# Results for scandium-doped crystals: gap between filled and empty levels and substitution energy

Here we summarize PBE calculations in GPAW of the gap between filled and empty levels and substitution energy for 11 scandium-doped crystals.

```
crystal   crystal structure                             defect  gap between filled and empty levels (eV)  substitution energy (eV)
TaS2                      –  Sc-doped, sheet, cell of 36 atoms                                     0.000                      -1.0
Y2O3                   Ia-3         Sc-doped, cell of 40 atoms                                     4.134                       0.3
InAlN2                 P3m1         Sc-doped, cell of 36 atoms                                     1.236                      -3.6
Ti2Si3C5               P3m1         Sc-doped, cell of 30 atoms                                     0.000                       1.3
YAlO3                  Imma         Sc-doped, cell of 40 atoms                                     4.056                       0.8
NaYF4                  R-3m         Sc-doped, cell of 24 atoms                                     5.929                       1.0
YTaO4                  C2/c         Sc-doped, cell of 24 atoms                                     3.874                       1.0
CaH2                   Pnma         Sc-doped, cell of 24 atoms                                     0.000                       0.9
CaSnO3     cubic perovskite         Sc-doped, cell of 40 atoms                                     0.000                       2.4
ZrSiC2                 P3m1         Sc-doped, cell of 32 atoms                                     0.000                       0.8
La2O3                  Ia-3         Sc-doped, cell of 40 atoms                                     3.373                       0.4
```

In this table, Sc-doped CaSnO3 has the highest substitution energy, at 2.4 eV, and Sc-doped InAlN2 the lowest, at -3.6 eV. Sorting the crystals by gap between filled and empty levels does not put them in any recognizable order of substitution energy.

Defects are taken as neutral, and atoms removed or added are exchanged with the pure elements.